For 10 crystals of space group R-3m, elastic constant C44 and maximum zone-centre phonon frequency without LO shift were calculated with MACE-MPA-0 in MACE. The table sums up what came out. Unlike the other columns, mean atomic mass follows from the chemical formula alone.

```
crystal,C44 (GPa),"max. phonon at Γ, no LO shift (cm⁻¹)",mean atomic mass (u)
Si5PbN8,143.28,827.38,33
Ga4C3,56.71,531.77,45
Nb2CO,27.72,439.64,53
TiSn3S8,22.89,319.90,55
ScMnIn2Ni4,29.82,214.91,71
InCd2Ag4Pd,14.27,134.25,110
KLuTe2,16.28,137.35,117
Lu2BiP,63.07,260.22,147
AgAuPdBi,6.40,108.84,155
La2AgAu4Pb,8.44,103.88,173
```

The elastic constant C44 is highest for Si5PbN8, at 143.28 GPa, and lowest for AgAuPdBi, at 6.40 GPa. In most cases a higher maximum zone-centre phonon frequency without LO shift goes along with a higher elastic constant C44. Compare Nb2CO with Lu2BiP: Nb2CO has the higher maximum zone-centre phonon frequency without LO shift, 439.64 cm⁻¹ against 260.22 cm⁻¹, and still its elastic constant C44 is lower, 27.72 GPa against 63.07 GPa. Taking the 3 crystals that contain silver as one group, their mean elastic constant C44 is 9.70 GPa, while the rest of the table averages 51.40 GPa.